### Computed outward shift of the neighbours, defect formation energy and maximum shift of a host atom of selected silicon vacancies in crystals that contain tin

Listed are 14 silicon vacancies in crystals that contain tin together with their outward shift of the neighbours, defect formation energy and maximum shift of a host atom. The values were calculated in VASP with PBE.

| crystal | crystal structure | defect | mean outward shift of neighbours (Å) | defect formation energy (eV) | max. shift of a host atom (Å) |
|---|---|---|---|---|---|
| SnSiO4 | C222_1 | Si vacancy, cell of 23 atoms | -0.27 | 14.057 | 0.8 |
| Mg2SiSnN4 | I-4 | Si vacancy, cell of 31 atoms | 0.37 | 11.390 | 0.4 |
| Si5SnC6 | P3m1 | Si vacancy (site 2 of 5), cell of 35 atoms | 0.33 | 7.088 | 0.4 |
| Si7SnC8 | Pm | Si vacancy (site 1 of 7), cell of 31 atoms | 0.23 | 6.927 | 0.3 |
| Si3Ge2SnN8 | Pm | Si vacancy (site 1 of 3), cell of 27 atoms | -0.37 | 6.833 | 1.6 |
| Si4GeSn2C5 | Pm | Si vacancy (site 4 of 4), cell of 23 atoms | 0.28 | 5.990 | 0.4 |
| Si9Sn | R3m | Si vacancy (site 6 of 9), cell of 29 atoms | -0.22 | 3.231 | 0.5 |
| Si4GeSn | Imm2 | Si vacancy (next to 2 Ge and 2 Si), cell of 29 atoms | -0.16 | 2.871 | 0.3 |
| Si14GeSn | Amm2 | Si vacancy (site 1 of 7), cell of 31 atoms | -0.35 | 2.477 | 1.3 |
| Si7Sn | P-43m | Si vacancy (next to 3 Si and 1 Sn), cell of 31 atoms | -0.35 | 2.325 | 1.2 |
| Si2Ge3Sn | P3m1 | Si vacancy (site 2 of 2), cell of 23 atoms | -0.16 | 2.046 | 0.4 |
| Si2Sn | Imm2 | Si vacancy (next to 1 Si and 3 Sn), cell of 29 atoms | -0.26 | 2.014 | 0.4 |
| Si3Sn | P-6m2 | Si vacancy (next to 1 Si and 3 Sn), cell of 31 atoms | -0.32 | 1.036 | 0.5 |
| Si3Ge5Sn2 | R3m | Si vacancy (site 1 of 3), cell of 29 atoms | -0.53 | 0.665 | 2.0 |

With 0.37 Å, the Si vacancy in Mg2SiSnN4 shows the largest outward shift of the neighbours of the set, while the Si vacancy in Si3Ge5Sn2, with -0.53 Å, shows the smallest. The outward shift of the neighbours and the maximum shift of a host atom tend to move in opposite directions: where the outward shift of the neighbours is larger, the maximum shift of a host atom is mostly smaller. One departure from this pattern concerns the Si vacancy in Mg2SiSnN4 and the Si vacancy in Si4GeSn. The outward shift of the neighbours of the Si vacancy in Mg2SiSnN4 is larger (0.37 Å against -0.16 Å), while its maximum shift of a host atom is larger (0.4 Å against 0.3 Å). Of the crystals listed, 3 contain carbon. Their outward shift of the neighbours averages 0.28 Å, while the remaining crystals average -0.24 Å. The defects are neutral, and their energies refer to atoms exchanged with the pure elements.